Calculated net spin moment per atom and maximum zone-centre phonon frequency without LO shift of crystals that contain gadolinium

We computed the net spin moment per atom and maximum zone-centre phonon frequency without LO shift of 10 crystals that contain gadolinium at the r2SCAN level in the unnamed code, and the table gathers the values.

| crystal | structure | net moment per atom (μB) | max. phonon at Γ, no LO shift (cm⁻¹) |
|---|---|---|---|
| GdTaO4 | P2/c | 1.17 | 808 |
| Gd2Ti2O7 | Fd-3m | 1.27 | 768 |
| GdGa3O6 | R3 | 0.70 | 695 |
| Gd2O3 | P-4m2 | 2.80 | 566 |
| Gd4BiSbC4 | P4/mmm | 2.80 | 535 |
| Gd4BiSbN4 | P4/mmm | 2.46 | 526 |
| Gd2O3 | P-3m1 | 2.80 | 475 |
| GdPtSb | half-Heusler | 2.33 | 151 |
| GdCd | CsCl type | 3.91 | 111 |
| GdAg | CsCl type | 3.81 | 107 |

On the whole, the maximum zone-centre phonon frequency without LO shift falls as the net spin moment per atom rises. The trend does not hold for Gd2O3 (P-4m2) and GdPtSb. Although the net spin moment per atom of Gd2O3 (P-4m2) is larger (2.80 μB versus 2.33 μB), its maximum zone-centre phonon frequency without LO shift (566 cm⁻¹) is higher than that of GdPtSb (151 cm⁻¹). The 5 crystals that contain oxygen have a mean maximum zone-centre phonon frequency without LO shift of 662 cm⁻¹, compared with 286 cm⁻¹ for the rest. GdTaO4 has the highest maximum zone-centre phonon frequency without LO shift in the table, at 808 cm⁻¹, and GdAg has the lowest maximum zone-centre phonon frequency without LO shift, at 107 cm⁻¹.